Table of formation energy and elastic constant C44 for a set of crystals that contain aluminium

For 11 crystals that contain aluminium, the formation energy and elastic constant C44 have been calculated with PET-OMat-S, using UPET. The results are collected in the table below.

```
crystal,structure,formation energy (eV/atom),C44 (GPa)
Al2Cu2Ag,R3m,-0.060,29.8
AlGa4InAs6,P3m1,-0.321,28.9
SrCaAl7Ge,P4mm,-0.241,11.6
AlNi,CsCl type,-0.655,119.8
AlGa2In3P6,P3m1,-0.325,32.1
Hf4AlInC2,P-6m2,-0.738,82.8
GaAlP2,R3m,-0.524,43.4
Al2CuRu3,P-3m1,-0.275,76.4
Al2Ga2InP5,R3m,-0.446,38.9
LaAl2As2,P-3m1,-0.589,46.1
Al2SbP,R3m,-0.305,27.1
```

A higher formation energy is, for the most part, accompanied by a lower elastic constant C44. Al2CuRu3 and AlGa2In3P6 form an exception: the higher formation energy belongs to Al2CuRu3 (-0.275 eV/atom, compared with -0.325 eV/atom), whereas its elastic constant C44 (76.4 GPa) is higher than that of AlGa2In3P6 (32.1 GPa). The formation energy ranges from -0.738 eV/atom for Hf4AlInC2 to -0.060 eV/atom for Al2Cu2Ag.